### Point defects in crystals that contain silicon: computed change in volume per atom and substitution energy

This table lists the change in volume per atom and substitution energy of 9 point defects in crystals that contain silicon. All values were calculated with PBEsol in VASP 6.6.1.

| crystal | crystal structure | defect | change in volume (%) | substitution energy (eV) |
|---|---|---|---|---|
| BaSi2 | Pnma | Be-doped, cell of 24 atoms | -0.96 | 1.9 |
| Si9Ge | I-4 | P-doped, cell of 30 atoms | -0.91 | 0.1 |
| WSi2 | I4/mmm | Cr-doped, −1.2% biaxial strain in the (001) plane, cell of 27 atoms | -0.54 | 0.1 |
| Si3C | P-4m2 | P-doped, cell of 32 atoms | -0.32 | 0.6 |
| Si5Ge | P2/m | As-doped, cell of 24 atoms | -0.30 | 0.4 |
| Si2Ge | P3m1 | P-doped, cell of 48 atoms | -0.30 | 0.3 |
| Si | R-3m | P-doped, −2.4% biaxial strain in the (111) plane, cell of 32 atoms | -0.06 | 0.0 |
| Si3Ge | Pmc2_1 | Ga-doped, cell of 32 atoms | 0.00 | 0.5 |
| ZnSiH2O4 | Pm | Al-doped, cell of 32 atoms | 0.72 | 0.5 |

Sort the crystals by the substitution energy, and the change in volume per atom shows no clear pattern. The substitution energy spans a range from 0.0 eV for P-doped Si to 1.9 eV for Be-doped BaSi2. The defect energies are for neutral defects, with atoms exchanged with the pure elements.